Using VASP, the band gaps of the 10 crystals that contain strontium collected in this table were computed with PBE0. The geometries used here come from an earlier relaxation with LDA. Mean atomic masses were obtained from the formulas and are not outputs of the calculations.

| crystal | mean atomic mass (u) | band gap (eV) |
|---|---|---|
| BaSrHf2O6 (Amm2) | 67.79 | 6.011 |
| BaSrHfTiO6 (Pmm2) | 54.73 | 4.912 |
| Sr2HfTiO6 (P4mm) | 49.76 | 5.003 |
| BaSrTiSnO6 (Pmm2) | 48.75 | 5.459 |
| BaSrZrTiO6 (F-43m) | 46.00 | 4.700 |
| BaSrZrTiO6 (Pmm2) | 46.00 | 4.848 |
| BaSrTi2O6 (Fm-3m) | 41.67 | 4.018 |
| SrTiO3 (I4/mcm) | 36.70 | 4.216 |
| SrTiO3 (cubic perovskite) | 36.70 | 4.082 |
| SrTiO3 (P4mm) | 36.70 | 4.069 |

There is a general tendency for the band gap to be larger where the mean atomic mass is higher. Compared with BaSrTiSnO6, BaSrHfTiO6 has a higher mean atomic mass (54.73 u vs. 48.75 u) and still a smaller band gap (4.912 eV vs. 5.459 eV), contrary to the trend. Among these crystals, BaSrHf2O6 has the largest band gap, 6.011 eV, and BaSrTi2O6 the smallest band gap, 4.018 eV. The 3 crystals that contain hafnium have a mean band gap of 5.309 eV, compared with 4.485 eV for the rest.